Calculated lattice parameter a and formation energy for crystals of space group I4/m that contain tellurium

UPET 0.3.1 was used with PET-OMAD-S to calculate lattice parameter a and formation energy. The calculations cover 11 crystals of space group I4/m that contain tellurium. The table below gives the results.

| crystal | a (Å) | formation energy (eV/atom) |
|---|---|---|
| Mg2CdWTe6 | 7.24 | 0.05 |
| Tl2TeS4 | 7.39 | -0.07 |
| B2Te5 | 7.66 | 0.24 |
| In2Te5 | 7.99 | -0.20 |
| Tl2Te5 | 8.00 | -0.03 |
| Mg5TeS4 | 8.42 | -1.31 |
| Mg5TeSe4 | 8.76 | -1.16 |
| Y5AuTe4 | 9.54 | -1.28 |
| CdPb4Te5 | 10.02 | -0.34 |
| Hf5Te4 | 10.64 | -0.70 |
| Zr5Te4 | 10.73 | -0.92 |

Crystals with a larger lattice parameter a mostly have a lower formation energy. The tendency does not hold for every pair. For Hf5Te4, the lattice parameter a is larger than for Mg5TeS4 (10.64 Å and 8.42 Å), but the formation energy is higher (-0.70 eV/atom and -1.31 eV/atom). Of all crystals in the table, B2Te5 has the highest formation energy, with 0.24 eV/atom. Mg5TeS4 has the lowest, with -1.31 eV/atom.